This exercise uses 10 crystals of two elements. Their density, density of states near the Fermi level and volume per atom come from calculations with AM05 in VASP 6.6.1.

| crystal | structure | density (g/cm³) | DOS within 0.2 eV of the Fermi level (states/eV per atom) | volume per atom (Å³) |
|---|---|---|---|---|
| Al2Ni | P-62m | 4.75 | 0.365 | 13.132 |
| In2Ni | P4/mmm | 8.33 | 0.504 | 19.153 |
| FeNi3 | Cu3Au type | 9.12 | 0.758 | 10.561 |
| NiCu | WC type | 9.43 | 0.867 | 10.761 |
| NiCu | Cmmm | 9.39 | 0.951 | 10.813 |
| CoPt | P4/mmm | 16.43 | 1.115 | 12.834 |
| LuN2 | fluorite | 9.02 | 1.213 | 12.455 |
| FeRu | R-3m | 10.90 | 1.360 | 11.948 |
| CoIr | R-3m | 16.91 | 1.380 | 12.334 |
| NiPt3 | Cu3Au type | 19.26 | 1.586 | 13.877 |

- The density ranges from 4.75 g/cm³ for Al2Ni to 19.26 g/cm³ for NiPt3.
- The density and the density of states near the Fermi level mostly rise together. A crystal with a higher density usually has a higher density of states near the Fermi level.
- The trend fails for NiCu (WC type) and LuN2. Their density values are 9.43 g/cm³ and 9.02 g/cm³. Their density of states near the Fermi level values are 0.867 states/eV per atom and 1.213 states/eV per atom. The density of states near the Fermi level of NiCu (WC type) is lower, although its density is higher.